# Calculated formation energy and band gap on the k-point mesh across crystals of four elements

We computed formation energy and band gap on the k-point mesh with PBE+U in VASP 6.6.1 for 12 crystals of four elements, and the table gives the results. Zero stands for any gap under 0.1 eV.

| crystal | structure | formation energy (eV/atom) | gap on the k-point mesh (eV) |
|---|---|---|---|
| EuIn2Co4Ni5 | P4/mbm | -0.047 | 0.0 |
| GdNiSi2Ge | P2/m | -0.618 | 0.0 |
| Cs2ZnCo2O4 | C2/c | -1.423 | 1.7 |
| MnCrSb2O6 | R3 | -1.844 | 0.0 |
| FeGe2Pb2O7 | P-42_1m | -1.852 | 1.7 |
| NaVSbO4 | P4_322 | -1.960 | 0.2 |
| Ti2Cr2Bi2O11 | C2/m | -2.395 | 0.0 |
| Na3ErV2O8 | P2_1/c | -2.702 | 3.7 |
| SrAl2Fe2O7 | C2/c | -2.703 | 3.2 |
| SrCr2Si2O8 | P-3c1 | -2.788 | 2.2 |
| BaSr2CrO5 | I4/mcm | -2.836 | 1.5 |
| Rb4SrNi3F12 | R-3m | -2.907 | 5.5 |

Looking at the formation energy, EuIn2Co4Ni5 sits at the top with -0.047 eV/atom, while Rb4SrNi3F12 is at the bottom with -2.907 eV/atom. For most of these crystals, a higher formation energy goes along with a smaller band gap on the k-point mesh.

The tendency does not hold for Cs2ZnCo2O4 compared with Ti2Cr2Bi2O11. Although the formation energy of Cs2ZnCo2O4 is higher, at -1.423 eV/atom against -2.395 eV/atom, its band gap on the k-point mesh of 1.7 eV is larger than the 0.0 eV of Ti2Cr2Bi2O11. Averaged over the 4 crystals that contain strontium, the formation energy is -2.808 eV/atom, compared with -1.605 eV/atom for the rest.